The table below covers 11 crystals of three elements. Its columns give the mean nearest-neighbour distance and maximum zone-centre phonon frequency without LO shift. None of these values was measured. They come from PBEsol calculations in the unnamed code.

| crystal | structure | mean nearest-neighbour distance (Å) | max. phonon at Γ, no LO shift (cm⁻¹) |
|---|---|---|---|
| SrZn2O3 | Cmmm | 2.0263 | 587.2 |
| Al3Co2Ag | P4/mmm | 2.4999 | 374.5 |
| ZrTi3O8 | P2/m | 1.9676 | 790.5 |
| Zr4SiC3 | P6_3/mmc | 2.3507 | 633.1 |
| La5Pb3Br | P6_3/mcm | 3.2377 | 168.5 |
| LiNbO3 | P2_1/c | 1.9024 | 898.1 |
| Al4Sb3As | P-43m | 2.5634 | 348.4 |
| Mn4FeCo3 | P4/mmm | 2.4218 | 312.9 |
| NbZnAu6 | P4/mmm | 2.7857 | 162.3 |
| Zr2WSi2 | P4/mbm | 2.5486 | 449.9 |
| Zn3GaN | Pm-3m | 2.2325 | 397.9 |

In most cases a larger mean nearest-neighbour distance goes with a lower maximum zone-centre phonon frequency without LO shift. Compare Zr2WSi2 with Mn4FeCo3. The mean nearest-neighbour distance is 2.5486 Å for Zr2WSi2 and 2.4218 Å for Mn4FeCo3. By the tendency, you would expect the opposite of what we find: the maximum zone-centre phonon frequency without LO shift of Zr2WSi2 is higher, 449.9 cm⁻¹ against 312.9 cm⁻¹. Of all crystals here, LiNbO3 has the highest maximum zone-centre phonon frequency without LO shift: 898.1 cm⁻¹. NbZnAu6 has the lowest maximum zone-centre phonon frequency without LO shift: 162.3 cm⁻¹.